Listed here are effective electron mass, Debye temperature and birefringence for 9 crystals that contain hydrogen. They were obtained from calculations with VASP 6.6.1 at the PBEsol level.

```
crystal	electron mass (mₑ)	elastic Debye temperature (K)	birefringence, extraordinary less ordinary index
K4H3F (Pm-3m)	0.50	321.35	0.0000
K2CdH4 (I4/mmm)	0.37	309.98	-0.1923
NaLi3H4 (Pm-3m)	0.36	874.54	0.0000
Sr4H4Br3Cl (I4mm)	0.51	279.70	0.0090
Li4H3Cl (Pm-3m)	0.53	730.67	0.0000
K4H3Cl (Pm-3m)	0.52	289.48	0.0000
K4HI3 (Pm-3m)	0.62	148.03	0.0000
K2CaH4 (I4/mmm)	0.92	383.17	-0.0202
MgZnFeH6 (F-43m)	0.85	608.09	0.0000
```

K2CaH4 has the largest effective electron mass in this set (0.92 mₑ). The smallest value is that of NaLi3H4 (0.36 mₑ). The Debye temperature and the effective electron mass show no consistent trend with respect to each other here.